## Electron affinity, minimum direct gap and ionisation energy for a set of films that contain germanium

The table below lists the electron affinity, minimum direct gap and ionisation energy of 10 films that contain germanium, calculated with LDA in SIESTA. The crystal structures had been relaxed beforehand with PBE, a different method from the one used here.

| crystal | crystal structure | film | electron affinity (eV) | minimum direct gap (eV) | ionisation energy (eV) |
|---|---|---|---|---|---|
| SiGe2Sn(100) | C2/m | 6.8 Å, H-capped | 4.34 | 0.2 | 4.5 |
| Si2Ge2SnC(010) | Cm | 7.4 Å | 4.45 | 0.4 | 4.7 |
| SiGe4(001) | C2/m | 16.5 Å, H-capped | 3.86 | 0.8 | 4.6 |
| Si5Ge(010) | Imm2 | 11.7 Å, H-capped | 3.77 | 0.9 | 4.7 |
| SiGe(11-20) | R-3m | 9.9 Å, H-capped | 3.76 | 0.9 | 4.6 |
| Si2Ge3Sn(11-20) | P3m1 | 8.2 Å, H-capped | 3.58 | 1.2 | 4.6 |
| K2Au2GeSe4(010) | Fddd | 14.0 Å | 3.99 | 1.4 | 5.3 |
| GeSe2(110) | I-42d | 8.5 Å | 4.78 | 1.4 | 6.2 |
| Si7Ge(010) | Cmm2 | 4.7 Å, H-capped | 4.19 | 1.8 | 5.2 |
| Si2GeSn(11-20) | R3m | 4.1 Å, H-capped | 3.18 | 2.0 | 5.1 |

On the whole, minimum direct gap increases along with ionisation energy: where the ionisation energy is higher, the minimum direct gap is usually larger too. A counterexample is given by Si2Ge2SnC(010) and SiGe(11-20). Although Si2Ge2SnC(010) has the higher ionisation energy (4.7 eV against 4.6 eV), a smaller minimum direct gap is obtained for it (0.4 eV against 0.9 eV).